Volume per atom and density of crystals of two elements

We take 14 crystals of two elements and compare their volume per atom and density, calculated with PBEsol+SOC using the unnamed plane-wave code. The mean atomic mass column comes from the formula alone, not from the calculations.

| crystal | structure | volume per atom (Å³) | density (g/cm³) | mean atomic mass (u) |
|---|---|---|---|---|
| Au3Bi | Fm-3m | 19.9 | 16.68 | 199.97 |
| TlBi | CsCl type | 30.1 | 11.38 | 206.68 |
| TlP | CsCl type | 21.1 | 9.25 | 117.68 |
| YSn3 | Cu3Au type | 25.1 | 7.36 | 111.26 |
| InGe | I-4m2 | 22.1 | 7.05 | 93.72 |
| SnTe | rock salt | 31.1 | 6.58 | 123.16 |
| In2O | Pn-3m | 21.1 | 6.44 | 81.88 |
| CaSn3 | Cu3Au type | 25.8 | 6.38 | 99.05 |
| ZrO2 | P4_2/nmc | 11.1 | 6.15 | 41.07 |
| SiGe | I-4m2 | 16.6 | 5.03 | 50.36 |
| GeO2 | P3_121 | 13.6 | 4.25 | 34.88 |
| YB6 | Pm-3m | 9.7 | 3.77 | 21.97 |
| Mg3As2 | P-3m1 | 21.0 | 3.52 | 44.55 |
| CaB6 | Pm-3m | 10.0 | 2.48 | 14.99 |

On the whole, the crystals with a larger volume per atom are also the ones with a higher mean atomic mass. The trend fails for InGe and Au3Bi. InGe leads in volume per atom, 22.1 Å³ to 19.9 Å³, and yet its mean atomic mass of 93.72 u is lower than the 199.97 u of Au3Bi. A further case that does not fit is CaSn3 against TlP. Here CaSn3 has the larger volume per atom, 25.8 Å³ to 21.1 Å³, but its mean atomic mass is lower, 99.05 u to 117.68 u. The mean volume per atom is 27.3 Å³ for the 3 crystals that contain tin and 17.8 Å³ for all the others. Looking at volume per atom, the range runs from 9.7 Å³ for YB6 up to 31.1 Å³ for SnTe.